# Band gaps in crystals of space group P4mm, calculated values

Calculated data: band gaps of 6 crystals of space group P4mm. Method: WC. Program: GPAW 26.7.0. Structures were relaxed with r2SCAN before these calculations. Unlike the other columns, the mean atomic mass is derived from the formula.

| crystal | band gap (eV) | mean atomic mass (u) |
|---|---|---|
| In4Ni3Sn | 0.0 | 94.3 |
| TiNbCu2 | 0.0 | 67.0 |
| MgCdCu2O4 | 0.0 | 41.0 |
| MgHfO3 | 2.1 | 50.2 |
| MgZrO3 | 2.3 | 32.7 |
| MgTiO3 | 2.9 | 24.0 |

The series MgTiO3 2.9 eV, MgZrO3 2.3 eV, MgHfO3 2.1 eV replaces one element by the next one down its group. The band gap decreases every time. The mean atomic mass mostly runs against the band gap. A larger band gap tends to mean a lower mean atomic mass. MgHfO3 goes against this: its band gap is larger than that of MgCdCu2O4 (2.1 eV against 0.0 eV), yet its mean atomic mass is higher (50.2 u against 41.0 u).